### Crystals that contain sulfur: Poisson's ratio and effective electron mass

We calculated the Poisson's ratio and effective electron mass of 8 crystals that contain sulfur with vdW-DF-C09. The calculations were run in SIESTA. The results are in the table. The mean atomic mass is not a calculated result. It follows from the formula.

| crystal | Poisson's ratio | mean atomic mass (u) | electron mass (mₑ) |
|---|---|---|---|
| Ca2SO (P4/mmm) | 0.20 | 32.05 | 0.381 |
| In2SeS (P-6m2) | 0.29 | 85.17 | 0.082 |
| CdPbSeS (R3m) | 0.33 | 107.66 | 0.209 |
| MoS2 (P6_3/mmc) | 0.20 | 53.36 | 0.573 |
| Cs2HgS (Heusler) | 0.33 | 124.62 | 0.287 |
| Li2ZnSnS4 (I-42m) | 0.32 | 40.78 | 0.256 |
| Sc2Zn2S5 (P-3m1) | 0.26 | 42.33 | 0.390 |
| Ag2PbS2 (P-3m1) | 0.37 | 97.41 | 0.141 |

There is a trend in the table. Crystals with a higher mean atomic mass tend to have a higher Poisson's ratio. Compare MoS2 with Li2ZnSnS4. The mean atomic mass is higher for MoS2 (53.36 u) than for Li2ZnSnS4 (40.78 u). But the Poisson's ratio of MoS2 (0.20) is lower than that of Li2ZnSnS4 (0.32).